### Crystals of space group P321 that contain fluorine, lattice parameter a and formation energy

Below are 14 crystals of space group P321 that contain fluorine with their lattice parameter a and formation energy. All values were calculated in VASP at the PBE+U level.

| crystal | a (Å) | formation energy (eV/atom) |
|---|---|---|
| KCaCrF6 | 9.69 | -3.462 |
| YCoAgF6 | 9.68 | -2.981 |
| MnInAgF6 | 9.67 | -2.514 |
| KTmCoF6 | 9.59 | -3.466 |
| MnCrAgF6 | 9.47 | -2.576 |
| KNaMnF6 | 9.46 | -2.883 |
| AlTlCoF6 | 9.34 | -2.822 |
| LiInCoF6 | 9.09 | -2.750 |
| NaTiNiF6 | 9.09 | -3.035 |
| GaNiCuF6 | 8.90 | -2.293 |
| LiVMnF6 | 8.86 | -3.157 |
| NaAlCoF6 | 8.81 | -3.180 |
| LiFeCoF6 | 8.77 | -2.691 |
| LiAlFeF6 | 8.53 | -3.320 |

- No clear trend links the formation energy to the lattice parameter a here.
- The largest lattice parameter a in the table is that of KCaCrF6 (9.69 Å), the smallest that of LiAlFeF6 (8.53 Å).
- Although KCaCrF6 and MnInAgF6 are close in lattice parameter a, at 9.69 Å and 9.67 Å, their formation energies of -3.462 eV/atom and -2.514 eV/atom are well apart.
- Split by whether they contain lithium: 4 crystals do, with a mean lattice parameter a of 8.81 Å, and the rest average 9.37 Å.